### A look at electron affinity and minimum direct gap in films with (10-10) faces

Using GPAW and HSE06@PBE, we calculated the electron affinity and minimum direct gap for 8 films with (10-10) faces, and the table shows the results. The structures themselves were not relaxed in these calculations. That step had been done earlier with PBE.

| crystal | crystal structure | film | electron affinity (eV) | minimum direct gap (eV) |
|---|---|---|---|---|
| Zn4CdO5(10-10) | – | 14 Å, Cd at the surface | 4.4 | 2.02 |
| SiGe3(10-10) | P6_3mc | 7.0 Å, H-capped | 3.3 | 1.73 |
| Rb2SnF6(10-10) | P-3m1 | 21.4 Å | 1.7 | 7.57 |
| AlAuO2(10-10) | P6_3/mmc | 12.7 Å | 4.2 | 2.12 |
| BN(10-10) | wurtzite | 6.6 Å | 1.1 | 6.07 |
| Na2LiF3(10-10) | P-3m1 | 11.0 Å | 1.3 | 7.24 |
| CdTe(10-10) | wurtzite | 16.2 Å | 4.0 | 1.69 |
| K2PtF6(10-10) | P-3m1 | 15.3 Å | 2.8 | 4.59 |

Zn4CdO5(10-10) has the largest electron affinity in the table, at 4.4 eV, and BN(10-10) the smallest, at 1.1 eV. Look down the table and a trend appears: crystals whose minimum direct gap is larger usually have an electron affinity that is smaller. Zn4CdO5(10-10) and CdTe(10-10) go against this trend. Zn4CdO5(10-10) has the larger minimum direct gap (2.02 eV against 1.69 eV), yet its electron affinity is larger, at 4.4 eV against 4.0 eV. Split the table in two. The 3 crystals that contain fluorine average 1.9 eV in electron affinity, the others 3.4 eV.